We run BEEF-vdW calculations in VASP 6.6.1 on 12 crystals of the CsCl type and collect their volume per atom and density in the table below. We work out the mean atomic mass from the formula, so it isn't a result of the calculations.

| crystal | volume per atom (Å³) | mean atomic mass (u) | density (g/cm³) |
|---|---|---|---|
| FeSn | 15.44 | 87.28 | 9.384 |
| AuPd | 17.25 | 151.69 | 14.601 |
| VW | 14.68 | 117.39 | 13.278 |
| FeCo | 11.60 | 57.39 | 8.218 |
| YAl | 23.27 | 57.94 | 4.134 |
| VMo | 14.54 | 73.45 | 8.386 |
| PbTe | 33.05 | 167.40 | 8.411 |
| VRe | 14.00 | 118.58 | 14.064 |
| AuPt | 17.27 | 196.03 | 18.844 |
| AlNi | 12.18 | 42.84 | 5.841 |
| AlFe | 11.90 | 41.41 | 5.777 |
| NiAu | 14.70 | 127.83 | 14.437 |

The volume per atom runs from 11.60 Å³ for FeCo up to 33.05 Å³ for PbTe. The table shows a clear tendency. Crystals whose volume per atom is larger mostly have a mean atomic mass that is higher too. Take YAl and VRe. The volume per atom of YAl is larger, 23.27 Å³ against 14.00 Å³, but its mean atomic mass, 57.94 u, is lower than that of VRe, 118.58 u.